### Table of band gaps for crystals that contain calcium

For this report I calculated the band gaps of 8 crystals that contain calcium with r2SCAN, using GPAW, and the results are collected in the table. I did not calculate the mean atomic mass, since it can be worked out from the chemical formula alone.

```
crystal                mean atomic mass (u)  band gap (eV)
Ca4InBi (P4mm)                         80.7           0.00
CaInGe (P-62m)                         75.8           0.00
CaBrCl (half-Heusler)                  51.8           4.85
Ba2CaMoO6 (Fm-3m)                      50.7           2.45
Ca2AsP5 (Cm)                           38.7           0.00
CaLaAlO4 (I4mm)                        38.6           3.48
SrCaOsH6 (F-43m)                       36.0           2.93
Ca2N (R-3m)                            31.4           0.00
```

Ca2AsP5 and CaLaAlO4 have nearly the same mean atomic mass (38.7 u and 38.6 u), but their band gaps are clearly different, at 0.00 eV and 3.48 eV. I also checked whether the band gap depends on the mean atomic mass, but the values in the table show no clear link.